## Table of minimum direct gap and effective electron mass, crystals that contain oxygen

For 14 crystals that contain oxygen, the minimum direct gap and effective electron mass were calculated with RPBE in SIESTA. The values are given below. Relaxation of the structures had been done with PBEsol in advance. The mean atomic mass is not a calculated result. It follows from the formula. It is not shown by these calculations that all of the crystals can be made. Some exist only on paper.

```
crystal             minimum direct gap (eV)  electron mass (mₑ)  mean atomic mass (u)
GaInCu2O4 (P-3m1)                       1.1               0.450                  47.0
CdSnO3 (R-3)                            1.4               0.178                  55.8
ZnSnO3 (R32)                            1.5               0.198                  46.4
Zr2HfSiO8 (Pmmm)                        1.6               0.556                  43.1
BaSn2PbO6 (Pmm2)                        1.6               0.231                  67.8
Zr2HfTiO8 (P2/m)                        1.8               1.292                  44.7
Ba2LiScO4 (P4/mmm)                      2.1               0.541                  48.8
AlInO3 (Cc)                             2.5               0.390                  38.0
SrHfO3 (P6_3/mmc)                       3.8               0.590                  62.8
BaHf2PbO6 (Pmm2)                        3.8               0.919                  79.8
ScGaO3 (R32)                            4.1               0.478                  32.5
LuYTa2O8 (C2)                           4.2               1.481                  62.8
LaMg2TaO6 (R-3)                         4.4               1.561                  46.4
Si3GeO8 (C2)                            4.8               0.863                  23.7
```

The effective electron mass and the minimum direct gap tend to increase together. Against the tendency, the minimum direct gap of Zr2HfTiO8 is smaller than that of ScGaO3 (1.8 eV against 4.1 eV), although Zr2HfTiO8 has the larger effective electron mass (1.292 mₑ against 0.478 mₑ). An exception is also observed between Zr2HfSiO8 and AlInO3. With effective electron mass values of 0.556 mₑ and 0.390 mₑ, the larger effective electron mass belongs to Zr2HfSiO8. However, the minimum direct gap of Zr2HfSiO8 (1.6 eV) is smaller than that of AlInO3 (2.5 eV).